# Layer spacing, ionisation energy and electron affinity calculated for sheets that contain zirconium

The table below gives the layer spacing, ionisation energy and electron affinity for 14 sheets that contain zirconium. All values were obtained from rev-vdW-DF2 calculations carried out in VASP.

\begin{tabular}{lrrr}
\hline
crystal & layer spacing (Å) & ionisation energy (eV) & electron affinity (eV) \\
\hline
ZrNCl & 9.223 & 6.77 & 4.94 \\
ZrS3 & 8.929 & 6.13 & 5.06 \\
ZrSe3 & 9.385 & 5.40 & 5.28 \\
ZrHf2Se6 & 6.166 & 5.68 & 5.29 \\
ZrHfSe4 & 6.160 & 5.69 & 5.32 \\
ZrSe2 & 6.147 & 5.72 & 5.40 \\
ZrHf4S10 & 5.837 & 6.50 & 5.42 \\
ZrSeS & 5.997 & 5.99 & 5.44 \\
ZrHf2TiSe8 & 6.126 & 5.54 & 5.46 \\
ZrS2 & 5.821 & 6.55 & 5.53 \\
ZrHfSn2S8 & 5.901 & 6.77 & 5.59 \\
ZrTi2Sn2Se10 & 6.118 & 5.70 & 5.68 \\
ZrSn2S6 & 5.897 & 6.74 & 5.91 \\
ZrSnS4 & 5.878 & 6.69 & 6.48 \\
\hline
\end{tabular}

Values of the electron affinity span the interval between 4.94 eV, found for ZrNCl, and 6.48 eV, found for ZrSnS4. In general, the layer spacing decreases as the electron affinity increases, so that a larger electron affinity mostly goes with a smaller layer spacing. Comparing ZrTi2Sn2Se10 and ZrHf4S10 shows a deviation from this behaviour, since ZrTi2Sn2Se10 combines a larger electron affinity (5.68 eV against 5.42 eV) with a layer spacing that is larger (6.118 Å against 5.837 Å). Separating the 4 crystals that contain tin from the rest gives mean values of the electron affinity of 5.92 eV and 5.31 eV, respectively. The electron affinity of ZrSe3 (5.28 eV) is close to that of ZrHfSe4 (5.32 eV), while the layer spacing of ZrSe3 (9.385 Å) departs clearly from that of ZrHfSe4 (6.160 Å).